## Mean nearest-neighbour distance, electronic permittivity and lattice parameter c of crystals of space group R-3c that contain oxygen

Calculations with r2SCAN+D3(BJ)-ATM in the unnamed code gave mean nearest-neighbour distance, electronic permittivity and lattice parameter c for 9 crystals of space group R-3c that contain oxygen. The results are listed below.

| crystal | mean nearest-neighbour distance (Å) | electronic relative permittivity | c (Å) |
|---|---|---|---|
| CaCO3 | 1.4987 | 2.6 | 16.8712 |
| MgCO3 | 1.4459 | 2.7 | 14.8888 |
| Al2O3 | 1.8523 | 3.1 | 12.9681 |
| ZnCO3 | 1.4482 | 3.2 | 14.9080 |
| Y2O3 | 2.2317 | 3.9 | 15.0246 |
| YAlO3 | 1.9551 | 3.9 | 12.6074 |
| LuGaO3 | 1.9960 | 4.2 | 12.7554 |
| TeO3 | 1.9152 | 4.5 | 13.0722 |
| TaAgO3 | 2.0753 | 5.9 | 13.7380 |

The electronic permittivity is highest for TaAgO3 (5.9) and lowest for CaCO3 (2.6). A higher electronic permittivity mostly goes with a larger mean nearest-neighbour distance.

TeO3 and Y2O3 break the trend. The electronic permittivity is higher for TeO3 (4.5) than for Y2O3 (3.9). The mean nearest-neighbour distance is smaller for TeO3 (1.9152 Å) than for Y2O3 (2.2317 Å). For the 3 crystals that contain carbon, the electronic permittivity averages 2.8. For the remaining crystals it averages 4.2.